### Crystals of space group Amm2, calculated effective electron mass, density and minimum direct gap

Calculations with GFN1-xTB in tblite gave effective electron mass, density and minimum direct gap for 7 crystals of space group Amm2, as tabulated below.

| crystal | electron mass (mₑ) | density (g/cm³) | minimum direct gap (eV) |
|---|---|---|---|
| GeSnC14 | 0.67 | 5.204 | 3.5 |
| Si3PbC4 | 0.38 | 5.631 | 2.0 |
| Si3SnC4 | 0.42 | 4.460 | 1.8 |
| B8SbAsP6 | 0.48 | 3.859 | 1.7 |
| HfSi3C4 | 0.63 | 5.178 | 1.3 |
| ZrSi3C4 | 1.75 | 3.723 | 1.3 |
| TiSi3C4 | 2.41 | 3.305 | 1.1 |

Crystals with a larger minimum direct gap mostly have a higher density as well. An exception: B8SbAsP6 has a minimum direct gap of 1.7 eV against 1.3 eV for HfSi3C4, so the larger value, but a density of 3.859 g/cm³ against 5.178 g/cm³, which is lower.

Si3PbC4 has the highest density, 5.631 g/cm³, and TiSi3C4 the lowest, 3.305 g/cm³. In the series TiSi3C4 3.305 g/cm³, ZrSi3C4 3.723 g/cm³, HfSi3C4 5.178 g/cm³, only one element changes, and density increases at every step.